## Gap between filled and empty levels and maximum atomic spin moment across point defects in crystals that contain tellurium

For 6 point defects in crystals that contain tellurium, gap between filled and empty levels and maximum atomic spin moment were calculated with r2SCANh using VASP 6.6.1. The results are tabulated below. All structures had been relaxed with PBEsol before these calculations.

| crystal | crystal structure | defect | gap between filled and empty levels (eV) | max. spin moment of an atom (μB) |
|---|---|---|---|---|
| MgZnTe2 | P3m1 | 11.1% In, −0.8% biaxial strain in the (0001) plane | 0.06 | 0.2 |
| MgCdTe2 | P3m1 | Mg vacancy, cell of 35 atoms | 0.24 | 0.2 |
| MgHgTeSe | P3m1 | O interstitial, cell of 37 atoms | 0.77 | 0.0 |
| ScAlTeC | R3m | Sc vacancy, cell of 27 atoms | 1.35 | 0.3 |
| V2NiTe2O10 | P-1 | O vacancy (next to 1 Ni and 2 Te), cell of 29 atoms | 1.38 | 1.7 |
| Y2TeO6 | R-3 | Y vacancy, cell of 35 atoms | 1.63 | 0.6 |

The largest gap between filled and empty levels is found for the Y vacancy in Y2TeO6 and the smallest gap between filled and empty levels for MgZnTe2 with 11.1% In, at 1.63 eV and 0.06 eV. The gap between filled and empty levels and the maximum atomic spin moment largely follow each other: a larger gap between filled and empty levels usually comes with a larger maximum atomic spin moment.

The trend does not hold for the O interstitial in MgHgTeSe and MgZnTe2 with 11.1% In. With 0.77 eV against 0.06 eV, the gap between filled and empty levels of the O interstitial in MgHgTeSe is larger, while its maximum atomic spin moment, 0.0 μB against 0.2 μB, is smaller. The 3 crystals that contain magnesium have a mean gap between filled and empty levels of 0.36 eV, the others one of 1.45 eV.